# Computed effective electron mass, minimum direct gap and effective hole mass in crystals that contain chlorine

The effective electron mass, minimum direct gap and effective hole mass shown below were computed for 10 crystals that contain chlorine using PBE in FLEUR. All calculations start from crystal structures that were first relaxed with PBEsol. The mean atomic mass listed in the table follows from the formula alone and was not computed.

| crystal | structure | electron mass (mₑ) | minimum direct gap (eV) | hole mass (mₑ) | mean atomic mass (u) |
|---|---|---|---|---|---|
| Ag2HCl | R-3m | 0.08 | 0.315 | 0.082 | 63.05 |
| CaBrCl | P2/m | 0.71 | 4.826 | 2.123 | 51.81 |
| Cs2BrCl | P4/mmm | 0.32 | 4.901 | 1.031 | 95.29 |
| Rb4HCl3 | P4/mmm | 0.51 | 3.603 | 1.936 | 56.15 |
| LiTl2BiCl6 | P4/mmm | 0.20 | 1.614 | 0.204 | 83.74 |
| CsSr2AsCl2 | P-6m2 | 0.29 | 0.561 | 0.755 | 75.66 |
| CoAgAsCl | R3m | 0.53 | 0.654 | 4.283 | 69.29 |
| K2TeCl6 | Fm-3m | 0.53 | 2.721 | 1.775 | 46.50 |
| CsGeCl3 | cubic perovskite | 0.14 | 0.654 | 0.066 | 62.38 |
| Li2CuCl3 | P-3m1 | 0.43 | 2.576 | 2.558 | 30.63 |

Among these crystals, CoAgAsCl has the largest effective hole mass, at 4.283 mₑ, while CsGeCl3 has the smallest, at 0.066 mₑ. Crystals with a larger effective electron mass tend to have a larger effective hole mass as well. Not every pair follows this pattern. Although K2TeCl6 has a larger effective electron mass than Li2CuCl3, 0.53 mₑ versus 0.43 mₑ, its effective hole mass of 1.775 mₑ is smaller than that of Li2CuCl3, which is 2.558 mₑ. For the 3 entries that contain caesium, the mean effective hole mass comes to 0.617 mₑ. The other entries average 1.852 mₑ.

Calculations of this kind do not show whether all of these crystals can be made, and some of them exist only on paper.